The table lists the mean nearest-neighbour distance and ionisation energy of 12 films with (10-10) faces, calculated with PBEsol in GPAW.

| crystal | crystal structure | film | mean nearest-neighbour distance (Å) | ionisation energy (eV) |
|---|---|---|---|---|
| BaNaBi(10-10) | P-62m | 7.4 Å | 3.2874 | 2.88 |
| CsRbCl2(10-10) | P-3m1 | 16.0 Å | 3.2507 | 6.28 |
| CdTe(10-10) | wurtzite | 7.9 Å | 2.7386 | 5.28 |
| Sn2PbSe2S(10-10) | P-3m1 | 7.3 Å | 2.7353 | 4.91 |
| InP(10-10) | wurtzite | 10.8 Å | 2.5037 | 5.15 |
| CuI(10-10) | wurtzite | 3.6 Å | 2.5026 | 4.61 |
| LiGaS2(10-10) | P-3m1 | 9.2 Å | 2.4485 | 6.27 |
| BaSr2O3(10-10) | P-3m1 | 12.8 Å | 2.4363 | 2.58 |
| CdS(10-10) | wurtzite | 3.6 Å | 2.4359 | 5.73 |
| Mg2ZnO3(10-10) | P-3m1 | 10.4 Å | 1.9908 | 3.98 |
| BP(10-10) | wurtzite | 13.8 Å | 1.9207 | 4.93 |
| BN(10-10) | wurtzite | 6.6 Å | 1.4167 | 5.81 |

- The mean nearest-neighbour distance ranged from 1.4167 Å for BN(10-10) to 3.2874 Å for BaNaBi(10-10).
- A comparison of the mean nearest-neighbour distance with the ionisation energy revealed no systematic connection for these crystals.
- Although the mean nearest-neighbour distance of BaSr2O3(10-10) (2.4363 Å) was close to that of CdS(10-10) (2.4359 Å), the ionisation energy differed markedly, at 2.58 eV against 5.73 eV.